## Crystals of space group Pmmm that contain platinum and their calculated lattice parameter a and lattice parameter b

The following table holds 12 crystals of space group Pmmm that contain platinum. For each of them the lattice parameter a and lattice parameter b were calculated with r2SCAN, and the program used was GPAW 26.7.0.

| crystal | a (Å) | b (Å) |
|---|---|---|
| NiPtRu2 | 2.67 | 3.789 |
| NiPtIr2 | 2.72 | 3.719 |
| Al4NiCu2Pt | 3.02 | 5.857 |
| Hf2GaPt | 3.14 | 3.892 |
| Hf2AlPt | 3.15 | 3.966 |
| Hf4AlGaPt2 | 3.15 | 3.929 |
| TiPtSi2 | 3.53 | 3.801 |
| AlCuAgPt | 3.59 | 3.888 |
| AlNiAgPt | 3.70 | 3.771 |
| FeCoPdPt | 3.71 | 3.778 |
| CoPdPtW | 3.76 | 3.864 |
| Mg3PtTe2Se2 | 4.04 | 5.626 |

For these crystals, the lattice parameter b does not rise or fall in any regular way with the lattice parameter a. If we take the 4 crystals that contain nickel, their lattice parameter a averages 3.03 Å. For the rest of the table the average is 3.51 Å.